The following table holds the distance to the site's neighbours and change in volume per atom of 9 point defects in crystals that contain mercury. Each value was obtained from a SevenNet-l3i5+D3(BJ) calculation in SevenNet 0.13.0.

| crystal | crystal structure | defect | mean distance to neighbours (Å) | change in volume (%) |
|---|---|---|---|---|
| HgS | P3_221 | Zn-doped, cell of 24 atoms | 2.340 | -2.7 |
| HgCdTe2 | R3m | Ga-doped, cell of 28 atoms | 2.671 | -1.1 |
| MgHg3Te4 | I-42m | Sb-doped, cell of 32 atoms | 2.748 | -0.3 |
| HgCdSe2 | P-4m2 | 12.5% Bi | 2.817 | 2.6 |
| Cu2HgSiSe4 | I-4 | Ga-doped, cell of 32 atoms | 2.427 | 0.5 |
| MgCdHgTe3 | P3m1 | Ga-doped, cell of 24 atoms | 2.694 | -0.8 |
| HgO | Pnma | F-doped, cell of 32 atoms | 2.275 | -0.4 |
| Cd3Hg3Te4Se2 | P3m1 | Ga-doped, cell of 36 atoms | 2.571 | -0.6 |
| KHgSb | P6_3/mmc | 12.5% Se | 2.918 | -0.9 |

Among these crystals, HgCdSe2 with 12.5% Bi reaches the largest change in volume per atom. The crystal with the smallest change in volume per atom is Zn-doped HgS. Within this set, knowing the distance to the site's neighbours of a crystal says little about its change in volume per atom. A mean change in volume per atom of 0.8 % holds for the 3 crystals that contain selenium. The rest have a mean of -1.0 %.